Calculated band gaps for crystals of space group R-3

I calculated the band gaps for 12 crystals of space group R-3 with WC, using Quantum ESPRESSO 7.5, and put the results in the table below. The structures themselves come from an earlier relaxation with r2SCAN, not with the method used here. The mean atomic mass isn't a calculated result. It follows directly from the formula.

| crystal | band gap (eV) | mean atomic mass (u) |
|---|---|---|
| RbAlC2O6 | 4.660 | 23.25 |
| CsAlC2O6 | 4.647 | 27.99 |
| Ca3WO6 | 3.381 | 40.01 |
| Mg3WO6 | 3.309 | 35.27 |
| Sr3WO6 | 3.273 | 54.27 |
| Ba3WO6 | 3.048 | 69.18 |
| TaNbAg2O6 | 1.499 | 58.56 |
| LiAsCl6 | 1.168 | 36.82 |
| ScCu3Se3 | 0.716 | 67.50 |
| SrSc2FeO6 | 0.000 | 32.94 |
| BaSc2FeO6 | 0.000 | 37.91 |
| CaSc2FeO6 | 0.000 | 28.18 |

Down one group of the periodic table, Mg3WO6 3.309 eV, Ca3WO6 3.381 eV, Sr3WO6 3.273 eV, Ba3WO6 3.048 eV, the band gap neither rises nor falls consistently. The band gap and the mean atomic mass don't appear to be related in any obvious way here.

Whether each of these crystals can actually be made isn't something these calculations reveal, and some of them exist only on paper.